Substitution energy and distance to the site's neighbours for a set of point defects in crystals that contain aluminium

Below are 7 point defects in crystals that contain aluminium with their substitution energy and distance to the site's neighbours. The values come from calculations with SevenNet-l3i5, run in SevenNet 0.13.0.

| crystal | crystal structure | defect | substitution energy (eV) | mean distance to neighbours (Å) |
|---|---|---|---|---|
| AlIn5N6 | P3m1 | C-doped, cell of 36 atoms | 2.28 | 2.1342 |
| AlGa5PN5 | R3 | Sn-doped, cell of 24 atoms | 2.03 | 2.2276 |
| AlGaIn3P5 | R3m | Hg-doped, cell of 40 atoms | 1.27 | 2.5728 |
| AlGa2In3As6 | P-4m2 | Si-doped, cell of 24 atoms | 1.05 | 2.5310 |
| AlGa2As3 | I-4m2 | Si-doped, cell of 30 atoms | 0.81 | 2.4231 |
| AlGaCl6 | – | Zn-doped, sheet, cell of 32 atoms | 0.77 | 2.4825 |
| Al13Os4 | C2/m | Fe-doped, cell of 34 atoms | 0.40 | 2.7003 |

Crystals with a larger distance to the site's neighbours mostly have a lower substitution energy. The tendency does not hold for Hg-doped AlGaIn3P5 and Si-doped AlGa2As3. The distance to the site's neighbours of Hg-doped AlGaIn3P5 is larger (2.5728 Å, against 2.4231 Å for Si-doped AlGa2As3). Its substitution energy is higher (1.27 eV, against 0.81 eV). The distance to the site's neighbours ranges from 2.1342 Å for C-doped AlIn5N6 to 2.7003 Å for Fe-doped Al13Os4.

The defects carry no charge. Their energies refer to the pure elements as the source and sink of atoms.